## Crystals of space group R3m: calculated maximum zone-centre phonon frequency without LO shift and heat capacity at 300 K

Here we give the maximum zone-centre phonon frequency without LO shift and heat capacity at 300 K for 12 crystals of space group R3m. These are calculated values, obtained with PBEsol in VASP 6.6.1.

<table>
<tr><th>crystal</th><th>max. phonon at Γ, no LO shift (cm⁻¹)</th><th>isobaric heat capacity at 300 K (J/(K·mol of atoms))</th></tr>
<tr><td>NaCNO</td><td>2267.47</td><td>19</td></tr>
<tr><td>Ga2PN</td><td>561.33</td><td>21</td></tr>
<tr><td>Al3InP4</td><td>455.12</td><td>21</td></tr>
<tr><td>Al4AsP3</td><td>453.84</td><td>21</td></tr>
<tr><td>NiS</td><td>391.54</td><td>23</td></tr>
<tr><td>GaAl3As4</td><td>375.97</td><td>22</td></tr>
<tr><td>MgHgS2</td><td>329.05</td><td>23</td></tr>
<tr><td>In4AsP3</td><td>324.04</td><td>23</td></tr>
<tr><td>MgCdTe2</td><td>249.41</td><td>24</td></tr>
<tr><td>GaInAs2</td><td>245.48</td><td>24</td></tr>
<tr><td>Cd2TeSe</td><td>175.88</td><td>24</td></tr>
<tr><td>GePbTeSe</td><td>153.46</td><td>25</td></tr>
</table>

The maximum zone-centre phonon frequency without LO shift ranges from 153.46 cm⁻¹ for GePbTeSe to 2267.47 cm⁻¹ for NaCNO. Where the maximum zone-centre phonon frequency without LO shift is higher, the heat capacity at 300 K is usually lower. NiS goes against the trend when set beside GaAl3As4. Its maximum zone-centre phonon frequency without LO shift is higher, 391.54 cm⁻¹ against 375.97 cm⁻¹, while its heat capacity at 300 K is higher, 23 J/(K·mol of atoms) against 22 J/(K·mol of atoms).